## Density of states near the Fermi level and maximum shift of a host atom for a set of indium vacancies

Below are density of states near the Fermi level and maximum shift of a host atom of 12 indium vacancies, calculated with PBEsol using the unnamed code.

| crystal | crystal structure | defect | DOS within 0.4 eV of the Fermi level (states/eV per atom) | max. shift of a host atom (Å) |
|---|---|---|---|---|
| In2Ag9Sn | Cmmm | In vacancy, cell of 23 atoms | 0.3 | 0.08 |
| In3Cu8Sn | R3m | In vacancy (next to 12 Cu, 1 In and 3 Sn), cell of 35 atoms | 0.3 | 0.46 |
| In2Ru | Fddd | In vacancy, cell of 23 atoms | 0.8 | 0.72 |
| ScInCu | P6_3/mmc | In vacancy, cell of 35 atoms | 0.7 | 0.26 |
| In4As2PN | R3m | In vacancy (next to 1 N), cell of 31 atoms | 0.3 | 0.32 |
| InAg6Sn | P4/mmm | In vacancy, cell of 31 atoms | 0.3 | 0.10 |
| RbIn2Au4 | I4/mcm | In vacancy, cell of 27 atoms | 0.3 | 0.09 |
| In4BSb3As2 | R3m | In vacancy (next to 1 As and 3 Sb), cell of 29 atoms | 0.2 | 0.49 |
| LiLaIn6 | P4/mmm | In vacancy (next to 8 In and 4 La), cell of 31 atoms | 0.5 | 0.06 |
| Ca4In2N | I4_1/amd | In vacancy, cell of 27 atoms | 0.4 | 0.12 |
| In2Ni6BiSb | Pmm2 | In vacancy (site 2 of 2), cell of 29 atoms | 0.7 | 0.79 |
| In2Ni9Sb | P4/mmm | In vacancy, cell of 47 atoms | 1.1 | 0.13 |

Sorting the table by density of states near the Fermi level leaves the maximum shift of a host atom without any clear pattern. At the top of the range in maximum shift of a host atom stands the In vacancy in In2Ni6BiSb with 0.79 Å. At the bottom stands the In vacancy in LiLaIn6 with 0.06 Å. Averaged over the 3 crystals that contain antimony, the maximum shift of a host atom is 0.47 Å. The remaining crystals average 0.25 Å.